### Computed density and volume per atom across a set of crystals of space group I4_1/amd

This table reports the density and volume per atom of 9 crystals of space group I4_1/amd, calculated with LDA using VASP. As for the mean atomic mass, it is fixed by the formula and does not depend on the calculations.

| crystal | mean atomic mass (u) | density (g/cm³) | volume per atom (Å³) |
|---|---|---|---|
| Sr | 87.6 | 3.0 | 47.80 |
| SnO2 | 50.2 | 6.2 | 13.43 |
| Au | 197.0 | 18.0 | 18.16 |
| As2Se | 76.3 | 6.1 | 20.65 |
| Ge | 72.6 | 6.7 | 17.95 |
| TiO2 | 26.6 | 4.0 | 11.06 |
| Pd | 106.4 | 11.4 | 15.55 |
| As2Te | 92.5 | 6.7 | 22.90 |
| Sn | 118.7 | 7.5 | 26.20 |

Crystals with a higher density tend to have a higher mean atomic mass as well. Compared with Sr, SnO2 has a higher density (6.2 g/cm³ vs. 3.0 g/cm³) and still a lower mean atomic mass (50.2 u vs. 87.6 u), contrary to the trend. For Sr the mean atomic mass is higher than for SnO2, yet the density is lower. This follows from the volumes per atom, 47.80 Å³ for Sr and 13.43 Å³ for SnO2: the extra room taken up by each atom of Sr outweighs its greater mass. At the upper end of the range of density lies Au with 18.0 g/cm³, and at the lower end Sr with 3.0 g/cm³.